The table lists the elastic constant C44 and Young's modulus of 14 crystals of space group P3m1, calculated with PET-OMat-S in UPET. The column of mean atomic mass is taken from the formula of each crystal.

```
crystal      C44 (GPa)  Young's modulus (GPa)  mean atomic mass (u)
ZrCr2MoN4        202.0                    374                 43.40
Al3Ga3Sb5P        24.0                     70                 77.49
Ga2InAsN2         34.4                    105                 59.53
VSnPbC            21.4                     74                 97.22
Ti3Ta3Si2C4      153.2                    317                 65.89
Si5Ge2Sn5         20.3                     55                 73.27
Ag2AuSb            5.3                     16                133.62
Co2BrN            24.1                     71                 52.94
Co7Cu3            57.6                    195                 60.32
AlIn2SbAs4        18.1                     31                 84.76
Sc4AlGa3N8        58.7                    168                 33.00
Al3CoIr4          91.8                    291                113.59
BaSiBH            68.9                    125                 44.31
Zn8Se3S5          26.7                     80                 57.52
```

Of the crystals listed, ZrCr2MoN4 has the highest elastic constant C44, at 202.0 GPa, and Ag2AuSb the lowest, at 5.3 GPa. In most cases, a crystal with a higher elastic constant C44 also has a higher Young's modulus. BaSiBH runs against this: its elastic constant C44 is higher than that of Co7Cu3 (68.9 GPa against 57.6 GPa), yet its Young's modulus is lower (125 GPa against 195 GPa). Crystals that contain antimony, 3 in number, average 15.8 GPa in elastic constant C44. The remaining ones average 69.0 GPa.